## Table of density of states near the Fermi level and mean nearest-neighbour distance for crystals of space group P3m1

We calculate the density of states near the Fermi level and mean nearest-neighbour distance of 11 crystals of space group P3m1 with r2SCAN, using VASP, and collect the results below.

| crystal | DOS within 0.2 eV of the Fermi level (states/eV per atom) | mean nearest-neighbour distance (Å) |
|---|---|---|
| HfTa3Al2C2 | 0.3 | 2.3572 |
| Ni3PdSiGe | 0.5 | 2.3839 |
| SnC5 | 0.1 | 1.6661 |
| In2BAs3 | 0.0 | 2.3665 |
| PdPtBiI | 0.3 | 2.8350 |
| Ge5C | 0.1 | 2.2265 |
| Ge4SnC | 0.1 | 2.2697 |
| HfNbMo2C2 | 0.4 | 2.1633 |
| NbVCN | 0.5 | 2.1163 |
| ZrNbWC3 | 0.3 | 2.2345 |
| Si3Ge2C | 0.1 | 2.1500 |

The mean nearest-neighbour distance ranges from 1.6661 Å for SnC5 up to 2.8350 Å for PdPtBiI. These results do not tie the density of states near the Fermi level to the mean nearest-neighbour distance in any consistent way.